This table covers 8 point defects in crystals that contain carbon. It gives their maximum atomic spin moment, gap between filled and empty levels and substitution energy, calculated with PBEsol. The program was VASP.

```json
[
  {"crystal": "AgBC4N4", "crystal structure": "P-43m", "defect": "Al-doped, cell of 40 atoms", "max. spin moment of an atom (μB)": 0.54, "gap between filled and empty levels (eV)": 0.86, "substitution energy (eV)": 3.137},
  {"crystal": "Y2C3N6", "crystal structure": "C2/m", "defect": "Al-doped, cell of 33 atoms", "max. spin moment of an atom (μB)": 0.35, "gap between filled and empty levels (eV)": 0.41, "substitution energy (eV)": 1.851},
  {"crystal": "HfSiC2", "crystal structure": "P3m1", "defect": "La-doped, cell of 48 atoms", "max. spin moment of an atom (μB)": 0.31, "gap between filled and empty levels (eV)": 0.22, "substitution energy (eV)": 2.816},
  {"crystal": "CuCSN", "crystal structure": "P6_3mc", "defect": "O-doped, cell of 32 atoms", "max. spin moment of an atom (μB)": 0.27, "gap between filled and empty levels (eV)": 0.00, "substitution energy (eV)": 0.431},
  {"crystal": "GeC3O8", "crystal structure": "C2", "defect": "Sb-doped, cell of 24 atoms", "max. spin moment of an atom (μB)": 0.22, "gap between filled and empty levels (eV)": 0.26, "substitution energy (eV)": -0.406},
  {"crystal": "Si3CO8", "crystal structure": "C2", "defect": "In-doped, cell of 48 atoms", "max. spin moment of an atom (μB)": 0.21, "gap between filled and empty levels (eV)": 0.02, "substitution energy (eV)": 6.449},
  {"crystal": "SiCO4", "crystal structure": "P2_1", "defect": "B-doped, cell of 24 atoms", "max. spin moment of an atom (μB)": 0.21, "gap between filled and empty levels (eV)": 0.00, "substitution energy (eV)": -2.364},
  {"crystal": "SnC3O8", "crystal structure": "C2", "defect": "B-doped, cell of 24 atoms", "max. spin moment of an atom (μB)": 0.13, "gap between filled and empty levels (eV)": 0.00, "substitution energy (eV)": -2.730}
]
```

As a rule, the gap between filled and empty levels is larger where the maximum atomic spin moment is larger. The rule is not strict. Not every pair fits. For O-doped CuCSN the maximum atomic spin moment is 0.27 μB and the gap between filled and empty levels is 0.00 eV. For In-doped Si3CO8 they are 0.21 μB and 0.02 eV. The gap between filled and empty levels of O-doped CuCSN is smaller, although its maximum atomic spin moment is larger. Of the crystals listed, 3 contain nitrogen. Mean gap between filled and empty levels: 0.42 eV. Mean for the remainder: 0.10 eV.